Calculated maximum shift of a host atom and outward shift of the neighbours for point defects in crystals that contain silicon

This table holds calculated values of the maximum shift of a host atom and outward shift of the neighbours for 8 point defects in crystals that contain silicon. The calculations were done in UPET at the PET-OMAD-S level.

| crystal | crystal structure | defect | max. shift of a host atom (Å) | mean outward shift of neighbours (Å) |
|---|---|---|---|---|
| SiC | P6_3mc | Si vacancy (site 2 of 2), cell of 31 atoms | 0.258 | 0.20 |
| TaSi3C4 | Cm | Si vacancy (site 1 of 3), cell of 23 atoms | 0.193 | 0.11 |
| Si4GeC3 | P-43m | C vacancy, cell of 31 atoms | 0.437 | 0.07 |
| Si7Ge | R3 | Ge-on-Si antisite (site 2 of 3), cell of 32 atoms | 0.077 | 0.05 |
| W3Si5Ge | Fmm2 | Si vacancy (next to 1 Ge, 4 Si and 5 W), cell of 26 atoms | 0.146 | 0.00 |
| Ta5Si3 | I4/mcm | Si vacancy (9-fold site), cell of 31 atoms | 0.090 | -0.04 |
| SiGe4 | C2/m | Si-on-Ge antisite (site 4 of 4), cell of 30 atoms | 0.042 | -0.04 |
| Si3Ge4Sn | P-43m | Si vacancy, cell of 31 atoms | 0.487 | -0.32 |

The maximum shift of a host atom ranges from 0.042 Å for the Si-on-Ge antisite in SiGe4 up to 0.487 Å for the Si vacancy in Si3Ge4Sn. The outward shift of the neighbours does not follow the maximum shift of a host atom in any clear way across this table.